# Calculated formation energy and minimum optical phonon frequency for crystals of space group Imm2

The table below lists the formation energy and minimum optical phonon frequency of 9 crystals of space group Imm2, calculated with PET-OMAD-S in UPET 0.3.1.

```
crystal      formation energy (eV/atom)  min. optical phonon at Γ (cm⁻¹)
Ge9Sn                              0.02                             49.2
Al4GaIn2Sb7                       -0.10                             33.5
NbAs2PI2                          -0.11                             27.9
In5Sb3As2                         -0.11                             38.6
Al2InSb2As                        -0.16                             51.1
SrAl2Ga2                          -0.34                             25.0
MgZnHgTe3                         -0.44                             22.6
ZnCd4Te3Se2                       -0.45                             30.2
K2TiBr2Cl4                        -1.76                            -30.6
```

A higher minimum optical phonon frequency tends to come with a higher formation energy in this table. Al2InSb2As does not fit this tendency. Its minimum optical phonon frequency is higher than that of Al4GaIn2Sb7 (51.1 cm⁻¹ against 33.5 cm⁻¹), yet its formation energy is lower (-0.16 eV/atom against -0.10 eV/atom). Averaged over the 3 crystals that contain indium, the minimum optical phonon frequency is 41.1 cm⁻¹. For the rest it is 20.7 cm⁻¹. Imaginary phonon frequencies are shown in the table as negative numbers. Such a frequency means this form of the structure is not stable.